The table below lists the distance to the site's neighbours and change in volume per atom of 9 point defects in crystals that contain tellurium. All values were calculated with rev-vdW-DF2 in Quantum ESPRESSO.

```
crystal	crystal structure	defect	mean distance to neighbours (Å)	change in volume (%)
MoTeSe	P-6m2	Nb-doped, cell of 24 atoms	2.5984	0.337
Mo2Te3Se	P3m1	8.33% As, +1.5% biaxial strain in the (0001) plane	2.5348	-2.558
TaWTe4	P-6m2	25% Sb	2.9687	-3.095
Ti2WMoTe8	P3m1	I-doped, cell of 36 atoms	2.8253	0.604
TiMoTe4	P-6m2	6.25% Sb	2.7643	-0.587
Ga2TeSe	P6_3mc	Bi-doped, +0.8% biaxial strain in the (0001) plane, cell of 32 atoms	2.7185	-0.334
Ge4TeSe2S	Pm	25% Sb	2.7851	0.502
MoTeS	P3m1	8.33% V	2.5295	-0.089
W3MoTe8	Pm	12.5% Br	2.7818	-0.576
```

The distance to the site's neighbours ranges from 2.5295 Å for MoTeS with 8.33% V to 2.9687 Å for TaWTe4 with 25% Sb. There is no discernible relation between the distance to the site's neighbours and the change in volume per atom in these data. Mo2Te3Se with 8.33% As and MoTeS with 8.33% V have nearly the same distance to the site's neighbours, at 2.5348 Å and 2.5295 Å. Their changes in volume per atom, however, differ clearly: -2.558 % and -0.089 %. Averaged over the 3 crystals that contain tungsten, the distance to the site's neighbours is 2.8586 Å. The remaining crystals average 2.6551 Å.